Below are volume per atom, minimum optical phonon frequency, maximum zone-centre phonon frequency without LO shift and density for 13 crystals that contain mercury. All values come from PBE calculations run in VASP.

```
crystal                    volume per atom (Å³)  min. optical phonon at Γ (cm⁻¹)  max. phonon at Γ, no LO shift (cm⁻¹)  density (g/cm³)
AgHgO (half-Heusler)                      17.28                             94.2                                   122           10.395
Ag2Hg (P6/mmm)                            19.68                            -46.2                                   134           11.711
Cd5HgTe4Se2 (P3m1)                        34.20                             14.9                                   178            5.790
Zn2Hg2TeSe3 (Fmm2)                        28.45                             28.3                                   189            6.541
KHgCl3 (cubic perovskite)                 30.44                            -42.3                                   214            3.776
ZnHg2Se3 (C2)                             27.25                             29.9                                   224            7.144
CdHgTeS (P-4m2)                           31.33                             17.1                                   232            6.264
K2TiHgTe4 (I-42m)                         34.65                             30.4                                   254            5.015
CdHg4S5 (I-4m2)                           26.84                             23.7                                   257            6.651
Mg2ZnHgTe4 (R3m)                          33.79                             21.0                                   268            5.068
ZnHg2SeS2 (P3m1)                          25.83                             23.7                                   273            6.533
Hg3S2Cl2 (I2_13)                          27.89                             18.4                                   298            6.267
HgSnAsN (P3m1)                            23.41                             36.0                                   520            7.239
```

Most crystals with a higher density have a smaller volume per atom, with some exceptions. The trend does not always hold. Cd5HgTe4Se2 has a higher density than KHgCl3 (5.790 g/cm³ against 3.776 g/cm³), yet its volume per atom is larger: 34.20 Å³ compared with 30.44 Å³. Density is mean atomic mass over volume per atom. For Cd5HgTe4Se2, the mean atomic mass is 119.2 u, against 69.2 u for KHgCl3. This is why Cd5HgTe4Se2 is the denser of the two, even though its atoms take up more room. The highest density belongs to Ag2Hg with 11.711 g/cm³, the lowest density to KHgCl3 with 3.776 g/cm³.

The table reports imaginary phonon frequencies as negative numbers. Where one appears, the structure is not stable in this form. Not every crystal here is known to exist outside calculations, and this kind of calculation does not show which ones can be made.